**A table of longitudinal speed of sound, bulk modulus and elastic constant C11 for crystals that contain titanium**

For 13 crystals that contain titanium, the longitudinal speed of sound, bulk modulus and elastic constant C11 were calculated with PET-OMAD-S using UPET, and the results are collected in the following table.

```
crystal      structure  longitudinal speed of sound (km/s)  bulk modulus (GPa)  C11 (GPa)
Ti3VWC5            R3m                                 8.1              275.03        482
TiVCN           P4/mmm                                 9.3              271.89        471
TiNbCN            P3m1                                 8.1              262.97        492
ZrTi4N5           I4/m                                 8.6              250.38        508
TiTa4Ru5        P4/mmm                                 5.0              247.28        362
Ti2TaNbRu4      P4/mmm                                 5.5              228.85        334
TiCuRuW           P4mm                                 5.2              210.91        266
Ti3CdC           Pm-3m                                 6.7              147.07        302
TiTaAg2          P-6m2                                 4.2              137.30        208
Ti3Ga         P6_3/mmc                                 6.0              128.67        203
Ti6Ga2B          P-62m                                 6.3              124.40        217
Ti3Hg       Cu3Au type                                 4.4              120.02        143
Ti2TaBi         P4/mmm                                 3.9              113.20        155
```

At one end of the range lies ZrTi4N5, with an elastic constant C11 of 508 GPa. At the other lies Ti3Hg, with 143 GPa. A tendency can be seen for the elastic constant C11 to be higher in crystals whose bulk modulus is higher. Against this trend, Ti3VWC5 has a higher bulk modulus than ZrTi4N5 (275.03 GPa and 250.38 GPa), but an elastic constant C11 that is lower, 482 GPa as opposed to 508 GPa. Averaged over the 3 crystals that contain nitrogen, the elastic constant C11 is 490 GPa. For the remaining crystals the mean is 267 GPa.